Each row of the table is one of 8 films that contain molybdenum. The columns give the density of states near the Fermi level and work function. All entries were obtained with r2SCAN+SOC in the unnamed plane-wave code. The calculations used structures relaxed earlier with PBEsol.

| crystal | crystal structure | film | DOS within 0.2 eV of the Fermi level (states/eV per atom) | work function (eV) |
|---|---|---|---|---|
| Mo6C5(110) | C2/m | 8.8 Å | 0.414 | 4.02 |
| CoRhMo2(101) | – | 8 Å, Rh at the surface | 0.996 | 5.16 |
| AgMo(010) | P2_1/m | 12.3 Å | 0.676 | 4.48 |
| W6Mo(110) | C2/m | 8.7 Å | 0.703 | 4.62 |
| CoNiMo2(101) | – | 8 Å, Ni at the surface | 0.772 | 4.90 |
| Ta2Mo2AsP3(010) | Cm | 8.3 Å | 0.547 | 4.73 |
| CoMo(101) | – | 8 Å, Co at the surface | 1.156 | 5.01 |
| ZrHf2MoPb2(001) | Immm | 7.6 Å | 0.538 | 4.12 |

CoMo(101) has the highest density of states near the Fermi level of the table, 1.156 states/eV per atom. Mo6C5(110) has the lowest, 0.414 states/eV per atom. The table shows a tendency. A higher density of states near the Fermi level usually comes with a larger work function.

Compare AgMo(010) with Ta2Mo2AsP3(010). AgMo(010) has the higher density of states near the Fermi level of the two, 0.676 states/eV per atom against 0.547 states/eV per atom. Its work function is still smaller, 4.48 eV against 4.73 eV. This pair is an exception. Split the table into the 3 crystals that contain cobalt and the others. The mean density of states near the Fermi level is 0.975 states/eV per atom in the first group. It is 0.576 states/eV per atom in the second.